# Computed gap between filled and empty levels and maximum atomic spin moment for a set of point defects in crystals that contain hafnium

For 12 point defects in crystals that contain hafnium we collect here the gap between filled and empty levels and maximum atomic spin moment, obtained from calculations with HSE06 in VASP 6.6.1. The geometries used here come from an earlier relaxation with PBE.

| crystal | crystal structure | defect | gap between filled and empty levels (eV) | max. spin moment of an atom (μB) |
|---|---|---|---|---|
| Hf3TeS5 | – | Bi-doped, sheet, cell of 36 atoms | 0.453 | 0.3 |
| Hf3GeO8 | P-43m | Hf vacancy, cell of 23 atoms | 1.078 | 0.7 |
| Hf2TiVO8 | P2/m | V-on-Hf antisite, cell of 24 atoms | 2.613 | 1.0 |
| Zr3HfO8 | Pmm2 | Bi-doped, cell of 24 atoms | 0.890 | 0.2 |
| HfTiO4 | Pmn2_1 | Hf vacancy, cell of 23 atoms | 2.399 | 0.9 |
| HfZn2O4 | spinel | Y-doped, cell of 28 atoms | 0.000 | 0.1 |
| HfTi3O8 | P2/m | 12.5% F | 0.000 | 0.6 |
| Hf3Si3N8 | R3 | 12.5% C | 1.832 | 0.4 |
| HfSn3O8 | Pmmm | Sn vacancy (site 1 of 3), cell of 23 atoms | 0.786 | 0.6 |
| HfSiC2 | P3m1 | 12.5% Ga | 0.000 | 0.1 |
| HfO2 | P4_2/nmc | In-doped, cell of 24 atoms | 0.000 | 0.1 |
| ZrHf2TiO8 | Pmm2 | F-doped, cell of 24 atoms | 1.961 | 0.9 |

The maximum atomic spin moment and the gap between filled and empty levels broadly go together: where the maximum atomic spin moment is larger, the gap between filled and empty levels is usually larger as well. A counterexample is provided by HfTi3O8 with 12.5% F and Bi-doped Zr3HfO8. With a maximum atomic spin moment of 0.6 μB, HfTi3O8 with 12.5% F lies above Bi-doped Zr3HfO8 at 0.2 μB, but its gap between filled and empty levels, at 0.000 eV, is smaller than the 0.890 eV found for Bi-doped Zr3HfO8. A useful split is between the 4 crystals that contain titanium and the others. The mean gap between filled and empty levels is 1.743 eV for the former and 0.630 eV for the latter.